Calculated effective hole mass and band gap of crystals of space group I-4m2

Below are the effective hole mass and band gap of 14 crystals of space group I-4m2. The values come from PBEsol calculations done in Quantum ESPRESSO, not from measurement.

| crystal | hole mass (mₑ) | band gap (eV) |
|---|---|---|
| Al3Ga2In2Sb7 | 0.07 | 0.4 |
| AlGa4SbAs4 | 0.07 | 0.4 |
| ZnCd2Te3 | 0.15 | 0.7 |
| Cd5TeSe2S2 | 0.16 | 0.4 |
| Al5In2As7 | 0.17 | 1.0 |
| Al3Ga2As4P | 0.19 | 1.1 |
| Al3SbAs2 | 0.21 | 1.1 |
| Al2GaAs2P | 0.22 | 1.3 |
| AlGa2P3 | 0.25 | 1.5 |
| Ga2CuPS2 | 0.27 | 0.4 |
| MgZn2SeS2 | 0.41 | 1.9 |
| Be4CdS5 | 0.61 | 2.6 |
| MgZn2O3 | 0.69 | 1.4 |
| YTaGe2O8 | 2.58 | 3.7 |

In most cases, the crystal with the larger effective hole mass also has the larger band gap. An example that does not fit is Ga2CuPS2, whose effective hole mass (0.27 mₑ) is larger than that of Al3Ga2As4P (0.19 mₑ), although its band gap (0.4 eV) is smaller than that of Al3Ga2As4P (1.1 eV). Likewise, MgZn2O3 has a larger effective hole mass than MgZn2SeS2, at 0.69 mₑ compared with 0.41 mₑ, and still its band gap is smaller, with 1.4 eV for MgZn2O3 against 1.9 eV for MgZn2SeS2.